Below, 12 crystals of space group C222 with their formation energy, density, lattice parameter c and mean nearest-neighbour distance, each value calculated at the HSE06 level in the unnamed code.

| crystal | formation energy (eV/atom) | density (g/cm³) | c (Å) | mean nearest-neighbour distance (Å) |
|---|---|---|---|---|
| Ti2VGe6 | -0.3438 | 7.11 | 6.67 | 2.61 |
| Al5InP6 | -0.6633 | 2.83 | 5.54 | 2.39 |
| NbMo2Si6 | -0.5360 | 6.17 | 6.51 | 2.54 |
| V2Zn5Pt | -0.2207 | 8.72 | 5.79 | 2.70 |
| Ti2VSi4Ge2 | -0.4656 | 5.36 | 6.51 | 2.54 |
| Al5InSb6 | -0.2749 | 4.49 | 6.23 | 2.68 |
| Ti2NbGe6 | -0.4290 | 7.33 | 6.76 | 2.65 |
| Mg2CdHg2Te5 | -0.6423 | 5.75 | 6.54 | 2.81 |
| Al5InAs6 | -0.5778 | 4.07 | 5.75 | 2.47 |
| NbV2Si6 | -0.5387 | 5.11 | 6.38 | 2.48 |
| Ti2MoSi4Ge2 | -0.4770 | 5.86 | 6.52 | 2.54 |
| V2Zn5Al | -0.1105 | 6.25 | 5.40 | 2.70 |

Density ranges from 2.83 g/cm³ for Al5InP6 to 8.72 g/cm³ for V2Zn5Pt. There is a positive tendency between density and formation energy. Where the density is higher, the formation energy is mostly higher too.

The tendency breaks for NbMo2Si6 and Al5InSb6. Although the density of NbMo2Si6 (6.17 g/cm³) is higher than that of Al5InSb6 (4.49 g/cm³), the formation energy of NbMo2Si6 (-0.5360 eV/atom) is lower than that of Al5InSb6 (-0.2749 eV/atom). With density at 6.17 g/cm³ and 6.25 g/cm³, NbMo2Si6 and V2Zn5Al are almost equal there, yet their formation energy differs: -0.5360 eV/atom against -0.1105 eV/atom.